A table of mean nearest-neighbour distance, density and formation energy for crystals of space group P3m1 that contain nitrogen

Here we have 14 crystals of space group P3m1 that contain nitrogen, and for each one the mean nearest-neighbour distance, density and formation energy were calculated with PBE, using VASP.

| crystal | mean nearest-neighbour distance (Å) | density (g/cm³) | formation energy (eV/atom) |
|---|---|---|---|
| AlGaBN3 | 1.74 | 4.4 | −0.698 |
| YAlBN3 | 1.80 | 4.1 | −0.695 |
| B3AsPN | 1.81 | 4.0 | −0.011 |
| YAlN2 | 2.01 | 4.2 | −1.246 |
| In5BN6 | 2.03 | 6.4 | 0.224 |
| HfTiRuN3 | 2.16 | 9.8 | −0.965 |
| W3Mo5N8 | 2.16 | 11.6 | −0.349 |
| TaNbN | 2.17 | 11.6 | −0.833 |
| Zr2HfTi3N6 | 2.19 | 7.5 | −1.710 |
| Zr3Mo3CN5 | 2.21 | 7.9 | −0.854 |
| Ta2WCN2 | 2.21 | 14.9 | −0.770 |
| Zr4Ta2CN5 | 2.28 | 9.2 | −1.077 |
| LaScGaN3 | 2.30 | 6.2 | −0.894 |
| In6SbAsP2N2 | 2.42 | 5.5 | 0.099 |

Of all the crystals here, the formation energy is highest for In5BN6 (0.224 eV/atom) and lowest for Zr2HfTi3N6 (−1.710 eV/atom). As far as this table goes, the mean nearest-neighbour distance and the formation energy have no clear connection. The 3 crystals that contain zirconium have a mean formation energy of −1.214 eV/atom, while the others average −0.558 eV/atom. With mean nearest-neighbour distances of 2.17 Å and 2.19 Å, TaNbN and Zr2HfTi3N6 are practically level, while their formation energies, −0.833 eV/atom and −1.710 eV/atom, differ clearly. Whether all of these crystals can be made is not something this kind of calculation shows, and some of them exist only on paper.